Below are distance to the site's neighbours and change in volume per atom of 9 point defects in crystals that contain silicon. All values were calculated with PBEsol using Quantum ESPRESSO 7.5.

| crystal | crystal structure | defect | mean distance to neighbours (Å) | change in volume (%) |
|---|---|---|---|---|
| Si3N4 | P6_3/m | 12.5% O | 1.8192 | 2.51 |
| Si5C | I-4m2 | B-doped, cell of 30 atoms | 2.1118 | 0.99 |
| W2Si3C5 | R3m | In-doped, cell of 40 atoms | 2.1171 | 2.33 |
| Y2Si2O7 | P2_1/c | 25% Zr | 2.1875 | −1.53 |
| HfCoSi | half-Heusler | W-doped, cell of 24 atoms | 2.3530 | −1.80 |
| SiC | zinc blende | 6.25% Br | 2.4267 | 4.33 |
| CoSi | R3 | 6.25% Fe, +1.6% biaxial strain in the (111) plane | 2.5250 | −0.09 |
| HfTiSi4 | Amm2 | 25% Ga | 2.6704 | 2.34 |
| NbWSiC | Pmm2 | Ga-doped, cell of 32 atoms | 2.7840 | 0.53 |

Of all entries, Ga-doped NbWSiC reaches the largest distance to the site's neighbours (2.7840 Å), while Si3N4 with 12.5% O has the smallest (1.8192 Å). Knowing the change in volume per atom of an entry says little about its distance to the site's neighbours in this table. With changes in volume per atom of 2.33 % and 2.34 %, In-doped W2Si3C5 and HfTiSi4 with 25% Ga are almost equal in change in volume per atom, while their distances to the site's neighbours of 2.1171 Å and 2.6704 Å differ clearly.